Volume per atom and formation energy of crystals that contain boron

Calculated with PET-MAD-S 1.6 in UPET 0.3.1, the volume per atom and formation energy of 8 crystals that contain boron are summarized in the following table. The column of mean atomic masses follows from the composition alone and required no calculation.

\begin{tabular}{lrrr}
\hline
crystal & mean atomic mass (u) & volume per atom (Å³) & formation energy (eV/atom) \\
\hline
InBSb2 (P3m1) & 92 & 25.537 & 0.34 \\
NbZn2BAs4 (I-4) & 67 & 20.704 & -0.04 \\
GaBAsP (P3m1) & 47 & 16.791 & -0.06 \\
B4SbAsP2 (Pmm2) & 38 & 13.585 & -0.11 \\
W2B (I4/mcm) & 126 & 12.294 & -0.28 \\
AlBAsN (P3m1) & 32 & 13.065 & -0.40 \\
B5P3N2 (Imm2) & 17 & 9.236 & -0.41 \\
ScPt3B (Pm-3m) & 128 & 15.188 & -0.68 \\
\hline
\end{tabular}

There is a clear tendency for the volume per atom to be larger in crystals whose formation energy is higher. For W2B and ScPt3B, the trend does not hold: the formation energy is -0.28 eV/atom for W2B and -0.68 eV/atom for ScPt3B, whereas the volume per atom is 12.294 Å³ and 15.188 Å³, respectively, so the volume per atom of W2B is smaller. InBSb2 shows the largest volume per atom in the set, 25.537 Å³, and B5P3N2 the smallest, 9.236 Å³.